## Crystals of two elements: calculated formation energy and density

The formation energy and density shown in the table for 9 crystals of two elements are not measured but computed, using PBE as implemented in CP2K 2026.2.

```
crystal    structure  formation energy (eV/atom)  density (g/cm³)
IrSi            Pnma                     -0.6231            12.71
HfO2          Pca2_1                     -3.5919            10.45
GaBi          P4/mmm                      0.0730             8.63
In2Bi    cubic Laves                      0.1358             8.11
TcO2        P4_2/mnm                     -1.3896             6.61
TiNi       CsCl type                     -0.3599             6.50
Sn3C             R3m                      0.5964             6.24
Ge4Sn            R3m                      0.0530             5.13
TiO2        P4_2/nmc                     -2.9086             4.33
```

In this table, the formation energy and the density show no clear relation to each other.